**Band gap, effective electron mass and formation energy of crystals that contain yttrium**

The band gap, effective electron mass and formation energy given here for 11 crystals that contain yttrium are calculated values (PBEsol, VASP).

| crystal | structure | band gap (eV) | electron mass (mₑ) | formation energy (eV/atom) |
|---|---|---|---|---|
| K2YTe2F | Cmmm | 0.9 | 0.33 | −1.6557 |
| YAlS3 | R-3c | 1.3 | 0.66 | −1.4880 |
| YGaO3 | cubic perovskite | 2.7 | 0.48 | −2.5744 |
| LaY2ScO6 | Cm | 3.7 | 1.03 | −3.5478 |
| Y2In3N5 | I4/mmm | 0.5 | 0.17 | −0.6726 |
| YInN2 | P2_1/m | 0.7 | 0.13 | −0.8685 |
| KYZr2O6 | Amm2 | 3.7 | 1.14 | −3.2358 |
| YScO3 | R32 | 4.4 | 2.14 | −3.6139 |
| Cs2Y2S3O | Pm | 1.8 | 0.49 | −2.0689 |
| YSc2AlInN5 | Imm2 | 0.7 | 0.30 | −1.3349 |
| YGaCu2S4 | I-4 | 1.4 | 0.27 | −0.9009 |

A higher formation energy is mostly accompanied by a smaller band gap in this table. An exception is YGaCu2S4: its formation energy is higher than that of K2YTe2F (−0.9009 eV/atom against −1.6557 eV/atom), yet its band gap is larger (1.4 eV against 0.9 eV). With −0.6726 eV/atom, the formation energy of Y2In3N5 is the highest in the set. With −3.6139 eV/atom, that of YScO3 is the lowest. The mean formation energy is −3.0082 eV/atom over the 5 entries that contain oxygen and −1.1534 eV/atom over all other entries.